Results for crystals that contain arsenic: density of states near the Fermi level, Fermi velocity and volume per atom

The table lists the density of states near the Fermi level, Fermi velocity and volume per atom of 9 crystals that contain arsenic, calculated with WC in SIESTA 5.4.2.

```
crystal             DOS within 0.2 eV of the Fermi level (states/eV per atom)  mean Fermi velocity (×10⁵ m/s)  volume per atom (Å³)
SnAs (rock salt)                                                        0.315                          15.040                  24.0
TaAs (zinc blende)                                                      1.102                           2.938                  23.6
HgAsSe2 (R-3m)                                                          0.451                           7.673                  22.9
Al2SbAs (P4/mmm)                                                        0.519                           6.403                  21.3
AlAs (rock salt)                                                        0.400                           7.448                  18.5
NbAs (rock salt)                                                        0.919                           5.179                  18.1
TaAs (rock salt)                                                        0.788                           6.025                  17.8
TiAs (NiAs type)                                                        0.813                           2.961                  17.4
Ni2AsBr (P-6m2)                                                         0.591                           3.658                  15.5
```

Crystals with a higher density of states near the Fermi level mostly have a lower Fermi velocity. HgAsSe2 goes against this tendency. Its density of states near the Fermi level is higher than that of AlAs (0.451 states/eV per atom against 0.400 states/eV per atom), yet its Fermi velocity is higher (7.673 ×10⁵ m/s against 7.448 ×10⁵ m/s).